For 7 point defects in crystals that contain lead, the maximum shift of a host atom and gap between filled and empty levels were computed with VASP 6.6.1 using PBE+D3(BJ). The values are collected in the table below.

```
crystal,crystal structure,defect,max. shift of a host atom (Å),gap between filled and empty levels (eV)
ZnPbTeSe,R3m,"Te-on-Pb antisite, cell of 28 atoms",1.04,0.38
SnPb2I4Br2,P3m1,"I vacancy (site 2 of 4), cell of 35 atoms",0.30,0.21
MgPbO2,P4mm,"Pb vacancy, cell of 31 atoms",1.05,0.77
PbBi4Te7,P-3m1,"Te-on-Bi antisite (site 2 of 2), cell of 36 atoms",0.07,0.00
SnPbO2,P4/nmm,"Sn interstitial, cell of 33 atoms",2.31,0.00
MgPb3I8,P2/m,"H interstitial, cell of 25 atoms",0.15,0.63
MgPbI4,P-3m1,"Pb vacancy, cell of 23 atoms",0.21,0.00
```

Within this set, the Sn interstitial in SnPbO2 shows the largest maximum shift of a host atom and the Te-on-Bi antisite in PbBi4Te7 the smallest. Across these crystals, maximum shift of a host atom and gap between filled and empty levels appear to vary independently of one another.